The net spin moments per atom shown here were obtained from r2SCAN calculations in VASP for 14 crystals of space group Amm2. Before these calculations, all structures had been relaxed with PBEsol. The mean atomic mass was not calculated in the runs. It was worked out from the chemical formula.

```
crystal      mean atomic mass (u)  net moment per atom (μB)
TiNbAl3Co                   46.78                     0.272
Co3PtSi4                    60.53                     0.247
Sr2Fe4P3Br3                 60.94                     1.002
Mn3Ni2AgP3                  53.67                     1.029
Mn2FeCo3P3                  48.38                     0.943
Ba2Fe4P3Br3                 69.22                     1.024
TaMnFe                      97.24                     1.064
CoCu                        61.24                     0.883
AlFe3Ni3Sb                  61.54                     1.022
MnFeCoNi9                   58.16                     1.244
MnNi2Pd3Ge3                 78.83                     0.453
FeCuBC                      35.55                     0.493
Fe6CoPd                     62.55                     2.383
Cr2TeSe                     77.64                     0.000
```

- Fe6CoPd had the largest net spin moment per atom of all the crystals, 2.383 μB, whereas the net spin moment per atom of Cr2TeSe was the smallest, 0.000 μB.
- I looked for a link between net spin moment per atom and mean atomic mass but found none that was clear in these data.
- Splitting the table into the 8 crystals that contain iron and the rest gave a mean net spin moment per atom of 1.147 μB for the first group and 0.481 μB for the second.